The following table contains calculated values: the density of states near the Fermi level, density and volume per atom of 9 crystals that contain copper, obtained with optB88-vdW in SIESTA. The column with the mean atomic mass requires no calculation, since it is determined by the formula alone.

```
crystal     structure  DOS within 0.2 eV of the Fermi level (states/eV per atom)  density (g/cm³)  mean atomic mass (u)  volume per atom (Å³)
BaCu2As2       I4/mmm                                                       0.46             6.53                    83                  21.1
CuAgPt           P3m1                                                       0.37            13.35                   122                  15.2
CuAu3Sn4         C2/m                                                       0.35            10.23                   141                  22.9
Ca2CuO3          Immm                                                       0.12             4.17                    32                  12.7
Cu4SbAs          P4mm                                                       0.35             7.92                    75                  15.8
Cu5Se2S3          R3m                                                       0.88             4.90                    57                  19.4
Al4CuRu          I422                                                       0.52             4.76                    45                  15.8
AlCu2Ag           R3m                                                       0.27             7.61                    65                  14.3
MnCu3Se2S2       Cmm2                                                       0.38             4.71                    58                  20.6
```

- A tendency can be seen in the table: a higher density mostly comes with a higher mean atomic mass.
- An exception is CuAgPt. Its density of 13.35 g/cm³ exceeds the 10.23 g/cm³ of CuAu3Sn4, but its mean atomic mass, 122 u, is lower than that of CuAu3Sn4, 141 u.
- Its atoms taking up more room (22.9 Å³ against 15.2 Å³), CuAu3Sn4 is the less dense of the two, even though its atoms are heavier than those of CuAgPt.
- The density is highest for CuAgPt, at 13.35 g/cm³, and lowest for Ca2CuO3, at 4.17 g/cm³.